Computed mean nearest-neighbour distance and minimum direct gap for a set of films with (10-10) faces that contain nitrogen

The table lists the calculated mean nearest-neighbour distance and minimum direct gap of 8 films with (10-10) faces that contain nitrogen. All values were obtained with PBEsol in VASP.

```
crystal             crystal structure                    film  mean nearest-neighbour distance (Å)  minimum direct gap (eV)
Ga3P2N(10-10)                       –  10 Å, N at the surface                                2.127                      0.8
Sc2InN3(10-10)                  P-3m1                  11.1 Å                                2.122                      0.4
Sc4Al2Ga3N9(10-10)                  –  8 Å, Al at the surface                                1.960                      0.7
ScAl3In2N6(10-10)                P31m                  14.8 Å                                1.926                      1.7
Al2InN3(10-10)                      –  8 Å, In at the surface                                1.900                      0.5
GaN(10-10)                          –  8 Å, Ga at the surface                                1.872                      1.7
Al5GaN6(10-10)                   P31m                   9.4 Å                                1.849                      2.8
AlN(10-10)                   wurtzite                  10.8 Å                                1.840                      2.8
```

- As a tendency, the crystals with the larger mean nearest-neighbour distances have the smaller minimum direct gaps.
- Ga3P2N(10-10) and Al2InN3(10-10) depart from this tendency. The mean nearest-neighbour distance of Ga3P2N(10-10) is larger (2.127 Å against 1.900 Å), but its minimum direct gap is larger (0.8 eV against 0.5 eV).
- For the 3 crystals that contain indium, the mean minimum direct gap is 0.9 eV. The remaining entries average 1.8 eV.